Below are 11 crystals of four elements. The columns give their minimum direct gaps. These values come from HSEsol calculations in VASP 6.6.1. The geometry of each crystal was first relaxed with PBE. The mean atomic mass does not come from the calculations. The formula fixes it.

| crystal | structure | minimum direct gap (eV) | mean atomic mass (u) |
|---|---|---|---|
| HgPbTeSe | R3m | 0.83 | 153.59 |
| Y2AlInN4 | I-4m2 | 2.75 | 46.96 |
| Ba2ZnHgO4 | P4/mmm | 2.29 | 75.58 |
| ZrTiGe2O8 | P-42m | 2.96 | 34.36 |
| HfZn2SnN4 | Pc | 2.32 | 60.50 |
| ScAlInN3 | P3m1 | 2.68 | 38.13 |
| YAlInN3 | P3m1 | 2.93 | 45.45 |
| Cd6Te2SeS3 | P31m | 1.04 | 92.07 |
| CsGeI2Br | Pmmm | 2.40 | 107.85 |
| Sr2HfTiO6 | Amm2 | 4.76 | 49.76 |
| ZrHfTi2O8 | P-1 | 3.60 | 41.12 |

Of all crystals here, Sr2HfTiO6 has the largest minimum direct gap. Its value is 4.76 eV. The smallest minimum direct gap is that of HgPbTeSe, at 0.83 eV. The minimum direct gap mostly falls as the mean atomic mass grows. A few crystals may break this pattern. Compare Sr2HfTiO6 with ScAlInN3. The mean atomic mass is higher for Sr2HfTiO6, at 49.76 u against 38.13 u. The minimum direct gap of Sr2HfTiO6, 4.76 eV, is nevertheless larger than that of ScAlInN3, 2.68 eV. 3 crystals contain titanium. Their mean minimum direct gap is 3.77 eV. The mean for the others is 2.15 eV.

Not all of these crystals are known to be makeable. Calculations like these cannot decide that. Some exist only on paper.